Crystals of space group Cmcm that contain chlorine: volume per atom and density

Values for volume per atom and density of 10 crystals of space group Cmcm that contain chlorine come from MACE-MPA-0+D3(BJ) calculations run in MACE. The mean atomic mass is not a computed result, it follows from the formula.

```
crystal    mean atomic mass (u)  volume per atom (Å³)  density (g/cm³)
CuBiTeCl2                  94.2                 24.85              6.3
CuBiSeCl2                  84.5                 22.76              6.2
CuBiCl2O                   71.9                 18.38              6.5
AgCl                       71.7                 20.15              5.9
CsLi2Cl3                   42.2                 26.33              2.7
AgH2ClO                    32.3                 13.80              3.9
CuH2ClO                    23.4                 11.63              3.3
KH2ClO                     18.5                 18.17              1.7
NaH2ClO                    15.3                 14.08              1.8
LiH2ClO                    12.1                 11.39              1.8
```

At 26.33 Å³, the volume per atom of CsLi2Cl3 is the largest here. The volume per atom of LiH2ClO, 11.39 Å³, is the smallest. A larger volume per atom usually goes with a higher mean atomic mass. An exception: CsLi2Cl3 has a larger volume per atom than CuBiSeCl2 (26.33 Å³, 22.76 Å³), and still its mean atomic mass is lower (42.2 u, 84.5 u). KH2ClO is likewise an exception. Compared with AgH2ClO, it has the larger volume per atom (18.17 Å³ against 13.80 Å³), while its mean atomic mass (18.5 u) is lower than that of AgH2ClO (32.3 u). CuBiCl2O and KH2ClO have nearly the same volume per atom (18.38 Å³, 18.17 Å³) but clearly different mean atomic mass: 71.9 u vs 18.5 u. LiH2ClO 11.39 Å³, NaH2ClO 14.08 Å³, KH2ClO 18.17 Å³: the volume per atom increases at each step down the group.

Not all of these crystals are known to be makeable, and some exist only as calculations. These results don't settle that.